### The mean nearest-neighbour distance and minimum optical phonon frequency of crystals that contain selenium

Here we compare 10 crystals that contain selenium by their mean nearest-neighbour distance and minimum optical phonon frequency. The values are not measured but calculated, with Stillinger-Weber in LAMMPS 22 Jul 2025.

```
crystal	mean nearest-neighbour distance (Å)	min. optical phonon at Γ (cm⁻¹)
Cd3Te2Se (Imm2)	2.69	67
Zn2Cd2Te3Se (R3m)	2.64	39
Zn4Te3Se (I-42m)	2.54	89
Zn3Cd5Se7S (R3m)	2.52	26
Zn7HgTe2Se6 (Amm2)	2.49	51
ZnCdSe2 (R3m)	2.49	74
Zn3HgSe4 (Pm)	2.47	58
ZnCd2SeS2 (I-4m2)	2.46	87
Zn4CdSe3S2 (R3m)	2.41	49
Zn7HgSe2S6 (Cm)	2.38	54
```

In this table, mean nearest-neighbour distance and minimum optical phonon frequency show no clear relation to each other. The calculations leave open whether each of these crystals can be made, and some of them have so far existed only on paper.